Here we turn to 9 films that contain hafnium. Their surface energy and mean nearest-neighbour distance, as listed in the table, come from calculations with PBE performed in Quantum ESPRESSO 7.5.

\begin{tabular}{lrrrr}
\hline
crystal & crystal structure & film & surface energy (J/m²) & mean nearest-neighbour distance (Å) \\
\hline
BaSrHf2O6(100) & I-42m & 8.8 Å & 1.2 & 2.14 \\
ZrHf4N5(010) & Immm & 6.8 Å & 1.4 & 2.21 \\
HfSnO4(001) & P2\_1/c & 10.8 Å & 1.3 & 2.02 \\
HfTiN(100) & Pmn2\_1 & 6.3 Å & 2.4 & 2.04 \\
Sr2ZrHfO6(001) & P2\_1/c & 11.7 Å & 1.1 & 2.12 \\
ZrHf2CN2(001) & I4/mmm & 6.9 Å & 1.3 & 2.24 \\
BaHfBiSb(11-20) & R3m & 6.6 Å & 0.6 & 3.04 \\
ZrHfTiN3(010) & Imm2 & 4.5 Å & 1.4 & 2.17 \\
Hf3CN2(10-10) & P-3m1 & 11.2 Å & 2.6 & 2.18 \\
\hline
\end{tabular}

The highest surface energy in the table, 2.6 J/m², belongs to Hf3CN2(10-10), whereas BaHfBiSb(11-20) has the lowest, 0.6 J/m². In this set, knowing the surface energy of a crystal says little about its mean nearest-neighbour distance. Averaged over the 5 crystals that contain nitrogen, the surface energy is 1.8 J/m², whereas the others average 1.1 J/m².